### Comparison of crystals of space group Amm2 by maximum zone-centre phonon frequency without LO shift, minimum optical phonon frequency and mean nearest-neighbour distance

For 13 crystals of space group Amm2, the table gives the maximum zone-centre phonon frequency without LO shift, minimum optical phonon frequency and mean nearest-neighbour distance. These are calculated values, obtained with PET-MAD-S 1.6 in UPET 0.3.1. The mean atomic mass is not a calculated result. It follows directly from the chemical formula.

```
crystal	max. phonon at Γ, no LO shift (cm⁻¹)	mean atomic mass (u)	min. optical phonon at Γ (cm⁻¹)	mean nearest-neighbour distance (Å)
Ti3VSi8	478.3	34.94	176	2.463
TiNbAl4	364.1	41.45	187	2.717
AlB3Sb2P2	668.5	45.61	74	2.127
SiGe	467.1	50.36	77	2.381
Al2Ga2SbP3	408.9	51.01	54	2.407
PSe2F	824.9	51.98	-482	1.962
Mo2Si3Ge	396.7	58.13	185	2.587
Ta2NbBiO10	982.2	58.84	40	1.893
SiGe7	378.1	67.06	61	2.432
Al3InSb4	320.4	85.35	34	2.690
Ta2Si3Ge	303.7	86.46	127	2.673
Ta2W3MoN6	519.9	91.12	93	2.185
Ba3Mg2Zr3Sb10	259.1	108.44	-28	2.992
```

At 2.992 Å, Ba3Mg2Zr3Sb10 tops the table in mean nearest-neighbour distance, while Ta2NbBiO10 sits at the bottom with 1.893 Å. By and large, the maximum zone-centre phonon frequency without LO shift and the mean nearest-neighbour distance move in opposite directions here: where the maximum zone-centre phonon frequency without LO shift is higher, the mean nearest-neighbour distance is usually smaller.

The trend does not hold for Ti3VSi8 compared with Al2Ga2SbP3. Although Ti3VSi8 has the higher maximum zone-centre phonon frequency without LO shift, 478.3 cm⁻¹ against 408.9 cm⁻¹, its mean nearest-neighbour distance of 2.463 Å is larger than the 2.407 Å of Al2Ga2SbP3. A further case is TiNbAl4 compared with Ta2Si3Ge: TiNbAl4 has a higher maximum zone-centre phonon frequency without LO shift, 364.1 cm⁻¹ against 303.7 cm⁻¹, but a mean nearest-neighbour distance that is larger, 2.717 Å against 2.673 Å. The phonon frequencies below follow the usual convention, with imaginary values printed as negative numbers. Their presence means this form of the structure is not stable.